Here are 10 crystals of two elements with their mean nearest-neighbour distance and density, all calculated with BLYP+D3 in SIESTA.

```
crystal	structure	mean nearest-neighbour distance (Å)	density (g/cm³)
ZnO	rock salt	2.1638	6.669
CdF2	fluorite	2.3837	5.989
ZnAs	Pbca	2.4733	5.724
ZnTe	zinc blende	2.6808	5.402
BaF2	fluorite	2.7100	4.750
CdS	P6_3mc	2.5409	4.747
ZnS	P6_3mc	2.3355	4.119
SiO2	rutile	1.7857	4.068
MgS	rock salt	2.6347	2.559
MgS	P6_3mc	2.4625	2.034
```

Sorting by mean nearest-neighbour distance does not bring the density into any clear order in this set. The mean density is 3.365 g/cm³ among the crystals that contain sulfur (there are 4) and 5.434 g/cm³ among the others. The mean nearest-neighbour distance hardly separates ZnAs (2.4733 Å) from MgS (P6_3mc) (2.4625 Å), while the density does: 5.724 g/cm³ for ZnAs, 2.034 g/cm³ for MgS (P6_3mc). ZnO has the highest density in the table, 6.669 g/cm³, and MgS (P6_3mc) the lowest, 2.034 g/cm³.